Calculated volume per atom and Poisson's ratio of crystals that contain aluminium

This table collects the calculated volume per atom and Poisson's ratio of 14 crystals that contain aluminium. All values come from PET-OMat-S calculations carried out in UPET.

| crystal | structure | volume per atom (Å³) | Poisson's ratio |
|---|---|---|---|
| HfTiTaAl9 | Fmm2 | 16.350 | 0.2029 |
| YSc2Al3N6 | C2/m | 10.993 | 0.2111 |
| Al3GaSb3P | R3m | 27.615 | 0.2581 |
| VAlSiC | R3m | 11.959 | 0.2634 |
| AlGaIn2As2P2 | Pmm2 | 24.943 | 0.2659 |
| Al2GaIn3N6 | P31m | 13.465 | 0.2700 |
| AlIn2Sb2P | I-4m2 | 30.878 | 0.2830 |
| ScAl2In3N6 | P31m | 13.856 | 0.2911 |
| Al4In4AsN7 | P3m1 | 14.598 | 0.3072 |
| Zn2AlAuTe4 | I-42m | 30.199 | 0.3104 |
| Al2Ga3Sb3N2 | Cm | 20.511 | 0.3213 |
| TiAlCoRh | P4mm | 13.462 | 0.3247 |
| TiAlNiCu | P4mm | 13.289 | 0.3943 |
| AlGa2In3Te4S4 | Pm | 27.804 | 0.4163 |

The values of Poisson's ratio span the interval between HfTiTaAl9, with 0.2029, and AlGa2In3Te4S4, with 0.4163. Within this set of crystals, the Poisson's ratio cannot be read off from the volume per atom.